Computed Debye temperature, bulk modulus and electronic permittivity for a set of crystals that contain oxygen

Using the unnamed code with r2SCAN, we calculated the Debye temperature, bulk modulus and electronic permittivity of 8 crystals that contain oxygen. The table summarizes the values.

| crystal | structure | elastic Debye temperature (K) | bulk modulus (GPa) | electronic relative permittivity |
|---|---|---|---|---|
| TiO2 | C2/m | 625.14 | 199.84 | 5.532 |
| TaAgO3 | R-3c | 426.59 | 194.44 | 5.941 |
| SrTiO3 | cubic perovskite | 706.36 | 189.24 | 5.637 |
| BaSrTi2O6 | Fm-3m | 662.22 | 184.97 | 5.849 |
| BaSrZrTiO6 | F-43m | 596.39 | 174.81 | 4.968 |
| ThGeO4 | I4_1/amd | 387.38 | 168.62 | 3.724 |
| LiCoO2 | R-3m | 740.24 | 164.32 | 6.034 |
| Ag2H6SeSO10 | P1 | 212.02 | 32.12 | 2.676 |

- Of the crystals in the table, LiCoO2 has the highest electronic permittivity, at 6.034, and Ag2H6SeSO10 has the lowest, at 2.676.
- In most cases, a higher Debye temperature goes together with a higher electronic permittivity.
- One exception: TiO2 has a higher Debye temperature than TaAgO3 (625.14 K against 426.59 K), while the electronic permittivity of TiO2 is lower (5.532 against 5.941).